Here you will find 9 crystals with the Heusler structure, each with its elastic constant C12, elastic constant C11, lattice parameter a and minimum optical phonon frequency. None of these values are measured. They come from PET-OMat-S calculations run in UPET 0.3.1.

| crystal | C12 (GPa) | C11 (GPa) | a (Å) | min. optical phonon at Γ (cm⁻¹) |
|---|---|---|---|---|
| MgZn2Pd | 92 | 87.90 | 6.2728 | 120 |
| TaAgIr2 | 252 | 219.59 | 6.3514 | 129 |
| MnNi2Sn | 139 | 145.96 | 6.0429 | 135 |
| Li2AlAg | 41 | 43.71 | 6.2740 | 124 |
| AlGaRu2 | 154 | 284.90 | 6.0319 | 144 |
| Li2CdPb | 29 | 36.70 | 6.8602 | 64 |
| Sr2LaIn | 25 | 11.32 | 8.4910 | 38 |
| VPd2Pb | 125 | 102.98 | 6.5516 | 78 |
| Cu2AgGe | 105 | 104.14 | 6.1635 | 119 |

The highest minimum optical phonon frequency here is that of AlGaRu2, 144 cm⁻¹, and the lowest is that of Sr2LaIn, 38 cm⁻¹. Across the table, a higher elastic constant C11 tends to go with a higher minimum optical phonon frequency. Compare VPd2Pb with Li2AlAg. Although VPd2Pb has the higher elastic constant C11 (102.98 GPa, against 43.71 GPa), its minimum optical phonon frequency of 78 cm⁻¹ is lower than the 124 cm⁻¹ of Li2AlAg.